The maximum gap near the Fermi level and substitution energy of 9 point defects in crystals that contain cadmium are listed in the table below. All values were calculated with PBE in VASP.

```
crystal      crystal structure                      defect  max. gap near the Fermi level (eV)  substitution energy (eV)
Zn3Cd3Se2S4               P3m1  As-doped, cell of 36 atoms                                0.74                       2.3
ZnCdSeS                   Pmm2  As-doped, cell of 32 atoms                                0.78                       2.1
Cd5Te4Se                   R3m  As-doped, cell of 40 atoms                                0.31                       1.5
ZnCdTe2                   P3m1  Al-doped, cell of 36 atoms                                0.55                       0.8
CdSe                  wurtzite  Te-doped, cell of 36 atoms                                0.51                       0.4
CsCdF3        cubic perovskite  Rb-doped, cell of 40 atoms                                3.23                       0.0
Mg4CdO5                   I4/m   B-doped, cell of 40 atoms                                1.82                       0.0
CdAl2O4                 spinel  Ga-doped, cell of 56 atoms                                2.64                      -0.3
Sr3CdF8                  Pm-3m  Ca-doped, cell of 48 atoms                                5.03                      -5.3
```

Crystals with a higher substitution energy tend to have a smaller maximum gap near the Fermi level. An exception to this tendency is provided by As-doped ZnCdSeS and Te-doped CdSe: As-doped ZnCdSeS has the higher substitution energy of the two (2.1 eV against 0.4 eV), yet its maximum gap near the Fermi level (0.78 eV) is larger than that of Te-doped CdSe (0.51 eV). Averaged over the 4 crystals that contain selenium, the substitution energy is 1.6 eV. For the other crystals, the average is -1.0 eV.